For 16 crystals that contain boron, the minimum direct gap and volume per atom were calculated with PBEsol in VASP and are given in the table.

| crystal | structure | minimum direct gap (eV) | volume per atom (Å³) |
|---|---|---|---|
| CsBe2BO3F2 | R32 | 6.1 | 13.55 |
| BaSc2B2O7 | R32 | 4.3 | 17.52 |
| Al5B2N7 | R3m | 3.7 | 9.20 |
| Ca2VBO6 | R3 | 2.9 | 11.40 |
| Ca3LiMgB3N6 | R-3m | 2.7 | 11.82 |
| Al2BAsN4 | Pm | 2.4 | 9.54 |
| AlInB2N4 | P-4m2 | 1.8 | 8.97 |
| B4PN3 | Pm | 1.5 | 7.26 |
| MgAgBO3 | P6_3/mmc | 1.4 | 10.46 |
| BBiO4 | I-4 | 1.3 | 13.76 |
| B5P4N | Cm | 1.1 | 10.33 |
| Sc2GaB3N6 | Cm | 1.1 | 10.06 |
| B7P2N5 | I-4m2 | 0.9 | 7.33 |
| AlIn2BN4 | P3m1 | 0.5 | 11.80 |
| AlB3As4 | Amm2 | 0.5 | 15.94 |
| B3SbP2 | Cmc2_1 | 0.5 | 13.47 |

No systematic connection between the volume per atom and the minimum direct gap can be made out from the values listed. A similar volume per atom does not imply a similar minimum direct gap: CsBe2BO3F2 and B3SbP2 have 13.55 Å³ and 13.47 Å³ but 6.1 eV and 0.5 eV. The largest volume per atom in the table is found for BaSc2B2O7 (17.52 Å³), the smallest for B4PN3 (7.26 Å³). Crystals that contain nitrogen, 9 in number, have a mean volume per atom of 9.59 Å³. For the others the mean is 13.73 Å³. No statement on whether these crystals can be made is implied by the calculations. Some of them have not been made and exist only on paper.